### Calculated density and mean nearest-neighbour distance of crystals that contain carbon

Calculations with PBE, run in SIESTA 5.4.2, supplied the density and mean nearest-neighbour distance of the 11 crystals that contain carbon collected in the table below. One column stands apart: the mean atomic mass is read off the formula, not obtained from the calculations.

| crystal | mean atomic mass (u) | density (g/cm³) | mean nearest-neighbour distance (Å) |
|---|---|---|---|
| W2MoC3 (P-6m2) | 83.28 | 13.13 | 2.206 |
| Si4Ge2Sn3C3 (Cm) | 54.15 | 4.73 | 2.078 |
| MgCN2 (R-3m) | 16.08 | 2.36 | 1.495 |
| Si11Sn3C2 (Cm) | 43.07 | 3.53 | 2.211 |
| Ta4Ge3C (Pm) | 119.21 | 11.93 | 2.378 |
| W6C5 (C2/m) | 105.74 | 15.78 | 2.161 |
| TaWCO (P3m1) | 98.20 | 12.67 | 2.047 |
| ZrCrCN (Cm) | 42.31 | 6.51 | 2.170 |
| ZrWC (P3m1) | 95.69 | 10.95 | 2.199 |
| HfSi2SnC2 (Imm2) | 62.90 | 6.86 | 2.137 |
| Si3Ge2SnC2 (Cm) | 46.53 | 4.51 | 2.086 |

The highest density in the table belongs to W6C5, at 15.78 g/cm³, while MgCN2 sits at the other end with 2.36 g/cm³. There is a general trend linking the two properties. Crystals whose mean atomic mass is higher mostly have a density that is higher too. The comparison between Ta4Ge3C and W2MoC3 breaks the pattern. The mean atomic mass is 119.21 u for Ta4Ge3C and 83.28 u for W2MoC3, but the density of Ta4Ge3C, 11.93 g/cm³, is lower than the 13.13 g/cm³ found for W2MoC3. At first sight it seems odd that Ta4Ge3C is the less dense of the two, since its atoms are heavier than those of W2MoC3. The explanation lies in space: each atom of Ta4Ge3C takes up 16.6 Å³ on average, against 10.5 Å³ for W2MoC3, and that more than offsets the extra mass. A mean density of 13.13 g/cm³ for the 4 crystals that contain tungsten stands against 5.78 g/cm³ for all the others.